### Point defects in crystals that contain germanium: calculated defect formation energy, outward shift of the neighbours and maximum shift of a host atom

I ran rev-vdW-DF2 calculations in Quantum ESPRESSO 7.5 for 10 point defects in crystals that contain germanium and collected their defect formation energy, outward shift of the neighbours and maximum shift of a host atom in the table below.

| crystal | crystal structure | defect | defect formation energy (eV) | mean outward shift of neighbours (Å) | max. shift of a host atom (Å) |
|---|---|---|---|---|---|
| GaGe2SbTe5 | P3m1 | Ge-on-Ga antisite, cell of 36 atoms | 0.22 | 0.038 | 0.054 |
| GeBi2Sb2Te7 | P-3m1 | Sb-on-Bi antisite, cell of 36 atoms | 0.25 | -0.047 | 0.063 |
| Ge2Sb2Te5 | P-3m1 | Te-on-Sb antisite, cell of 36 atoms | 0.87 | 0.033 | 0.098 |
| GeBiSb3Te7 | P3m1 | Sb-on-Te antisite (site 7 of 7), cell of 36 atoms | 0.55 | -0.110 | 0.114 |
| ScGe2SbTe5 | P3m1 | Sb-on-Ge antisite (site 1 of 2), cell of 36 atoms | 0.78 | 0.080 | 0.119 |
| GeSe | R3m | Ge vacancy, cell of 31 atoms | 1.04 | 0.038 | 0.121 |
| Ge4TeSe2S | Pm | Te-on-Se antisite (site 2 of 2), cell of 32 atoms | 0.45 | 0.143 | 0.149 |
| GeBi2Te2Se2 | R3m | Se-on-Bi antisite (site 1 of 2), cell of 28 atoms | 1.30 | 0.051 | 0.206 |
| GeBi3SbTe7 | P3m1 | Te vacancy (site 3 of 7), cell of 35 atoms | 1.54 | -0.236 | 0.249 |
| GeBiSbTe4 | R3m | Te-on-Ge antisite, cell of 28 atoms | 0.99 | 0.324 | 0.357 |

The data show a positive link between defect formation energy and maximum shift of a host atom, although some crystals may not follow it. I find that the Te-on-Sb antisite in Ge2Sb2Te5 and the Te-on-Se antisite in Ge4TeSe2S break the tendency. The Te-on-Sb antisite in Ge2Sb2Te5 has the higher defect formation energy (0.87 eV to 0.45 eV), while its maximum shift of a host atom, 0.098 Å, is smaller than that of the Te-on-Se antisite in Ge4TeSe2S, 0.149 Å. The Te vacancy in GeBi3SbTe7 has the highest defect formation energy in the table, at 1.54 eV, and the Ge-on-Ga antisite in GaGe2SbTe5 the lowest defect formation energy, at 0.22 eV.

The defect energies apply to neutral defects and to atoms exchanged with the pure elements.